Point defects in crystals that contain platinum: substitution energy and density of states near the Fermi level

Below are substitution energy and density of states near the Fermi level of 12 point defects in crystals that contain platinum, calculated with PBE+D3(BJ) using VASP.

\begin{tabular}{lrrrr}
\hline
crystal & crystal structure & defect & substitution energy (eV) & DOS within 0.4 eV of the Fermi level (states/eV per atom) \\
\hline
Pt3Se4S2 & P-3m1 & In-doped, cell of 36 atoms & 0.09 & 0.201 \\
PtTeS & P-3m1 & Bi-doped, cell of 24 atoms & 0.17 & 0.427 \\
Pt4TeSe6S & P3m1 & Cl-doped, cell of 48 atoms & 0.46 & 0.306 \\
PtSe2 & CdI2 type & Cl-doped, cell of 27 atoms & 0.46 & 0.305 \\
PtTeSe & P3m1 & Br-doped, cell of 27 atoms & 0.34 & 0.359 \\
Pt2Se3S & P3m1 & Br-doped, cell of 24 atoms & 0.52 & 0.287 \\
Pt3Te4 & R-3m & P-doped, cell of 28 atoms & 0.73 & 0.363 \\
Pt3Te2Se4 & P3m1 & I-doped, cell of 36 atoms & 0.55 & 0.341 \\
TiPtSe4 & P-3m1 & Ta-doped, cell of 24 atoms & 1.07 & 0.348 \\
Pt5Se8S2 & P-3m1 & Cl-doped, cell of 60 atoms & 0.46 & 0.261 \\
PtTe2 & CdI2 type & Se-doped, cell of 27 atoms & 0.13 & 0.381 \\
HfPt2Te5Se & P3m1 & P-doped, cell of 36 atoms & 0.50 & 0.311 \\
\hline
\end{tabular}

Sorting by the density of states near the Fermi level does not sort the substitution energy in any clear way.

The defects are neutral, and their energies are for atoms exchanged with the pure elements.